Volume per atom and minimum direct gap in crystals of space group P4/mmm that contain oxygen

This table covers 14 crystals of space group P4/mmm that contain oxygen. Its columns hold the volume per atom and minimum direct gap, which we obtain from LDA calculations in VASP. These calculations do not show which of the crystals can actually be made, and some are known only on paper.

\begin{tabular}{lrr}
\hline
crystal & volume per atom (Å³) & minimum direct gap (eV) \\
\hline
LaScAl2O6 & 9.8 & 2.49 \\
Mg2ZnCdO4 & 10.3 & 2.48 \\
CaTi2PbO6 & 11.4 & 2.05 \\
TaAlSn2O6 & 11.7 & 0.95 \\
NbAlPb2O6 & 11.9 & 0.72 \\
TaAlPb2O6 & 11.9 & 1.30 \\
BaTi2PbO6 & 12.1 & 1.84 \\
HfTiGe2O6 & 12.1 & 1.63 \\
ZrTi2Pb3O9 & 12.5 & 1.51 \\
Ca2ZrSnO6 & 13.1 & 3.78 \\
ZrSnPb2O6 & 13.6 & 2.39 \\
BaSrHf2O6 & 13.7 & 3.78 \\
Sr2ZrPbO6 & 14.2 & 2.41 \\
TiCl2O & 20.5 & 1.19 \\
\hline
\end{tabular}

Splitting the table, we find a mean minimum direct gap of 1.36 eV among the 4 crystals that contain aluminium and 2.31 eV among the remaining ones. In this table, the minimum direct gap and the volume per atom show no clear relation.